Formation energy and volume per atom computed for crystals of space group P3m1

The following table gives calculated values of formation energy and volume per atom for 8 crystals of space group P3m1. All calculations used PBE+D3(BJ) and were run in VASP 6.6.1.

| crystal | formation energy (eV/atom) | volume per atom (Å³) |
|---|---|---|
| Al3In3Sb2N4 | -0.538 | 16.87 |
| Cd4TeSe2S | -0.504 | 29.15 |
| ZrHfTe2SeS | -1.168 | 25.92 |
| LaCuBi2Se5 | -0.702 | 26.86 |
| Ta3NbBr4N4 | -0.515 | 17.11 |
| Sb8Se3S | -0.121 | 26.88 |
| NbReTe2Se2 | -0.308 | 22.34 |
| BiSb2S3 | -0.324 | 25.28 |

Reading down the formation energy column, the highest value is that of Sb8Se3S, -0.121 eV/atom, and the lowest value is that of ZrHfTe2SeS, -1.168 eV/atom. No clear trend connects the formation energy with the volume per atom for these crystals. The 3 crystals that contain antimony have a mean formation energy of -0.328 eV/atom. The others have a mean of -0.639 eV/atom.

The calculations leave open whether each of these crystals can be made. Some exist only on paper.